Formation energy, volume per atom and degree of spin polarisation near the Fermi level of crystals of space group R3m

Listed are 17 crystals of space group R3m and their formation energy, volume per atom and degree of spin polarisation near the Fermi level. The calculations used PBEsol and were carried out in VASP.

```
crystal     formation energy (eV/atom)  volume per atom (Å³)  degree of spin polarisation (%)
Sc2CuO4                        −2.6046                11.809                               87
LaZnFeO4                       −2.0501                13.431                               16
KVS2                           −1.0351                19.883                              100
Mn5SeS4                        −0.3191                21.369                               34
Mn2NiPdSb2                     −0.1830                17.749                               83
FeBiS3                         −0.1781                19.780                               55
Co3Sn2TeSe                     −0.1459                16.930                               14
Al2CoNi                        −0.0830                12.547                               43
FeBiSe3                        −0.0531                23.293                               48
CoNi4AgSn2                      0.0051                13.417                               31
Ni2PdPt                         0.0310                12.868                               64
CdCoTe2                         0.0361                27.619                               22
FeNi2Pd                         0.0604                11.847                               68
CoNi2Pd                         0.0834                11.622                               71
MnCo2Pd2                        0.1094                12.810                               30
CeGa3B3                         0.1705                16.905                               80
Co3NiRu3                        0.1809                11.851                               23
```

No clear trend links the degrees of spin polarisation near the Fermi level to the formation energies in these data. KVS2 has the highest degree of spin polarisation near the Fermi level in the table, 100 %. The lowest degree of spin polarisation near the Fermi level belongs to Co3Sn2TeSe, at 14 %. The mean degree of spin polarisation near the Fermi level is 33 % for the 7 crystals that contain cobalt and 64 % for all others.